# Computed formation energy and minimum direct gap of selected crystals of space group Pnma

Using the unnamed code at the HSE06 level, we calculated the formation energy and minimum direct gap of 12 crystals of space group Pnma. The values are listed below.

\begin{tabular}{lrr}
\hline
crystal & formation energy (eV/atom) & minimum direct gap (eV) \\
\hline
CsPbBr3 & -1.4638 & 3.88 \\
HfO2 & -3.5054 & 5.01 \\
Sr3SiO & -1.3556 & 0.78 \\
LaLuSe3 & -2.1827 & 2.90 \\
CsGeBr3 & -1.1951 & 3.57 \\
AgSbS & -0.1574 & 0.93 \\
AlSiP3 & -0.3866 & 1.91 \\
CsSnBr3 & -1.3419 & 3.39 \\
CsSrBr3 & -2.2370 & 5.50 \\
LaLuS3 & -2.3735 & 3.47 \\
LaLuO3 & -3.6066 & 6.36 \\
CsBaBr3 & -2.2950 & 5.52 \\
\hline
\end{tabular}

- The largest minimum direct gap here is that of LaLuO3, 6.36 eV, and the smallest is found for Sr3SiO, 0.78 eV.
- The formation energy and the minimum direct gap broadly move in opposite directions. A crystal with a higher formation energy will usually have a smaller minimum direct gap, though not always.
- Compare CsGeBr3 with LaLuSe3: CsGeBr3 has the higher formation energy (-1.1951 eV/atom against -2.1827 eV/atom) but the larger minimum direct gap (3.57 eV against 2.90 eV).
- The formation energy hardly distinguishes Sr3SiO from CsSnBr3, with -1.3556 eV/atom against -1.3419 eV/atom. The minimum direct gap, by contrast, is 0.78 eV for Sr3SiO and 3.39 eV for CsSnBr3.
- The minimum direct gap does not change in one direction along the series CsGeBr3 3.57 eV, CsSnBr3 3.39 eV, CsPbBr3 3.88 eV, even though only one element is replaced down its group.